### Point defects in crystals that contain palladium: calculated change in volume per atom, distance to the site's neighbours and density of states near the Fermi level

Using the unnamed code at the PBE level, we calculated the change in volume per atom, distance to the site's neighbours and density of states near the Fermi level of 9 point defects in crystals that contain palladium. The results are tabulated below.

\begin{tabular}{lrrrrr}
\hline
crystal & crystal structure & defect & change in volume (\%) & mean distance to neighbours (Å) & DOS within 0.4 eV of the Fermi level (states/eV per atom) \\
\hline
Ni4Pd3 & R-3m & 8.33\% Li & -1.075 & 2.682 & 1.436 \\
Fe3CoNiPd & Amm2 & 16.7\% Pt & 0.098 & 2.612 & 0.926 \\
Ni2PdPtSi4 & Pm & Au-doped, cell of 32 atoms & 0.773 & 2.647 & 0.313 \\
NiPd2PtGe4 & Pm & 12.5\% As & 0.786 & 2.568 & 0.356 \\
MnCoNiPd & Pmmm & 12.5\% Zn & 0.788 & 2.655 & 1.114 \\
FePd & R-3m & 12.5\% Ag & 0.972 & 2.722 & 0.943 \\
Cu5Au2Pd & P4/mmm & 25\% Hg & 1.349 & 2.731 & 0.287 \\
Ga3Pd7 & C2/m & 7.14\% In & 1.892 & 2.886 & 0.338 \\
PdPtSiGe & P2\_1/m & Bi-doped, cell of 32 atoms & 2.789 & 2.872 & 0.313 \\
\hline
\end{tabular}

Of the crystals listed, Bi-doped PdPtSiGe has the largest change in volume per atom (2.789 %) and Ni4Pd3 with 8.33% Li the smallest (−1.075 %). Sorting the table by distance to the site's neighbours shows the change in volume per atom generally increasing as well, with some exceptions. Compare Ni4Pd3 with 8.33% Li with NiPd2PtGe4 with 12.5% As: the former has the larger distance to the site's neighbours, at 2.682 Å against 2.568 Å, but its change in volume per atom of −1.075 % is smaller than the 0.786 % of NiPd2PtGe4 with 12.5% As. The 5 crystals that contain nickel have a mean change in volume per atom of 0.274 %, compared with 1.750 % for the rest.